## Computed density, band gap, mean nearest-neighbour distance and density of states near the Fermi level for crystals that contain oxygen

Here are 10 crystals that contain oxygen. Their density, band gap, mean nearest-neighbour distance and density of states near the Fermi level were calculated with PBEsol in VASP 6.6.1.

| crystal | density (g/cm³) | band gap (eV) | mean nearest-neighbour distance (Å) | DOS within 0.2 eV of the Fermi level (states/eV per atom) |
|---|---|---|---|---|
| BaMoB2O6 (R-3) | 4.68 | 0.0 | 1.580 | 0.37 |
| VO2 (fluorite) | 5.32 | 0.0 | 2.034 | 0.65 |
| ScMn2InO6 (P-3m1) | 5.43 | 0.0 | 1.957 | 0.14 |
| TiO (rock salt) | 5.61 | 0.0 | 2.114 | 0.60 |
| GaInO2 (R3m) | 5.62 | 0.0 | 1.969 | 0.12 |
| La2TiCoO6 (Fm-3m) | 7.02 | 0.0 | 2.082 | 0.22 |
| Ni2SeO (R-3m) | 7.76 | 0.0 | 2.194 | 0.76 |
| Lu2Y2O (P4/mmm) | 8.11 | 0.0 | 2.576 | 1.06 |
| LaFe2PbO6 (R32) | 8.24 | 0.0 | 2.043 | 0.36 |
| CdO (CsCl type) | 8.83 | 0.0 | 2.504 | 0.32 |

Lu2Y2O tops the table in mean nearest-neighbour distance with 2.576 Å, while BaMoB2O6 sits at the bottom with 1.580 Å. Where the density is higher, the mean nearest-neighbour distance is mostly larger as well. An exception: LaFe2PbO6 has a higher density than TiO (8.24 g/cm³, 5.61 g/cm³), and still its mean nearest-neighbour distance is smaller (2.043 Å, 2.114 Å).